We ran PBEsol+D3(BJ) calculations in SIESTA 5.4.2 on 6 crystals of space group P-6m2 and collected their lattice parameter a and minimum direct gap in the table below.

| crystal | a (Å) | minimum direct gap (eV) |
|---|---|---|
| Cd2SeS | 3.8552 | 0.3 |
| Mg2BrCl3 | 4.3116 | 2.7 |
| Ca2BrCl3 | 4.6617 | 4.2 |
| Cd2BrCl3 | 4.4900 | 0.8 |
| Zn2BrCl3 | 4.1966 | 0.7 |
| RbCdCO3F | 5.0336 | 1.9 |

Of all the entries, RbCdCO3F has the largest lattice parameter a, at 5.0336 Å, and Cd2SeS has the smallest, at 3.8552 Å. Where the lattice parameter a is larger, the minimum direct gap is usually larger too. An exception to watch for is Cd2BrCl3. Its lattice parameter a of 4.4900 Å is above the 4.3116 Å of Mg2BrCl3, and still its minimum direct gap (0.8 eV) is smaller than that of Mg2BrCl3 (2.7 eV).